**Table of lattice parameter c and density for crystals of space group I-42d that contain phosphorus**

The following table collects the calculated lattice parameter c and density of 15 crystals of space group I-42d that contain phosphorus. The calculations were carried out in GPAW at the PBE level. The mean atomic mass given in the table is not a result of the calculations but follows directly from the chemical formula.

```
crystal	c (Å)	mean atomic mass (u)	density (g/cm³)
LiPN2	7.311	16.5	2.9
MgSiP2	10.270	28.6	2.2
CuSiP2	10.326	38.4	3.5
ZnSiP2	10.549	38.9	3.3
GaAlP2	11.061	39.7	3.1
MgGeP2	10.755	39.7	2.9
AgPN2	7.563	41.7	6.1
CuGeP2	10.627	49.5	4.3
ZnGeP2	10.854	50.0	4.0
CdSiP2	10.598	50.6	3.9
MgSnP2	11.590	51.2	3.3
CuSnP2	11.215	61.1	4.7
ZnSnP2	11.428	61.5	4.4
CdGeP2	10.994	61.7	4.4
CuPbP2	11.503	83.2	6.0
```

With respect to the lattice parameter c, the extremes are MgSnP2 at 11.590 Å and LiPN2 at 7.311 Å. A larger lattice parameter c goes, as a rule, with a higher mean atomic mass.

The tendency does not hold for GaAlP2 and CdSiP2. With a lattice parameter c of 11.061 Å, GaAlP2 exceeds CdSiP2 (10.598 Å), but the mean atomic mass of GaAlP2, 39.7 u, is lower than that of CdSiP2, 50.6 u. The mean lattice parameter c is 11.411 Å over the 3 crystals that contain tin and 10.201 Å over the remaining ones.